Using VASP with PBE+D3(BJ), the outward shift of the neighbours and maximum gap near the Fermi level of 16 sulfur vacancies in crystals that contain sulfur were calculated, and they are listed in the following table.

```
crystal    crystal structure                                                                 defect  mean outward shift of neighbours (Å)  max. gap near the Fermi level (eV)
HfS2               CdI2 type                                            S vacancy, cell of 26 atoms                                  0.31                                1.19
In2SeS                 P-3m1  S vacancy, −1.5% biaxial strain in the (0001) plane, cell of 31 atoms                                 -0.25                                0.58
Al4SeS3                 P3m1                              S vacancy (site 2 of 3), cell of 31 atoms                                 -0.21                                0.87
HfSnS4                 P-3m1                             S vacancy (next to 3 Sn), cell of 23 atoms                                  0.00                                0.54
W2Mo2SeS7                 Cm                              S vacancy (site 4 of 7), cell of 23 atoms                                 -0.05                                0.56
TiSnS4                 P-3m1                             S vacancy (next to 3 Ti), cell of 23 atoms                                  0.27                                0.43
CeZrS2O2                 R3m                             S vacancy (next to 3 Ce), cell of 23 atoms                                  0.04                                0.95
Mo4Se3S5                P3m1                              S vacancy (site 5 of 5), cell of 35 atoms                                  0.00                                0.25
Sn2SeS3                 P3m1                              S vacancy (site 2 of 6), cell of 35 atoms                                  0.05                                0.47
W2Se3S                  P3m1                                            S vacancy, cell of 23 atoms                                 -0.05                                0.46
WMoSeS3                 P3m1                              S vacancy (site 1 of 3), cell of 23 atoms                                 -0.05                                0.58
HfSn3S8                   Cm                              S vacancy (site 2 of 8), cell of 23 atoms                                 -0.07                                0.76
Mo4SeS7                   Cm                              S vacancy (site 4 of 7), cell of 23 atoms                                 -0.03                                0.23
WSeS                      Pm                              S vacancy (site 4 of 4), cell of 23 atoms                                 -0.05                                0.52
W3MoSe2S6                 Cm                              S vacancy (site 5 of 6), cell of 35 atoms                                 -0.02                                0.48
W4SeS7                    Cm                              S vacancy (site 3 of 7), cell of 23 atoms                                 -0.04                                0.37
```

In this table, the outward shift of the neighbours and the maximum gap near the Fermi level show no clear relation. The outward shift of the neighbours of the S vacancy in HfS2, 0.31 Å, is the largest value in the table, and that of the S vacancy in In2SeS, -0.25 Å, is the smallest.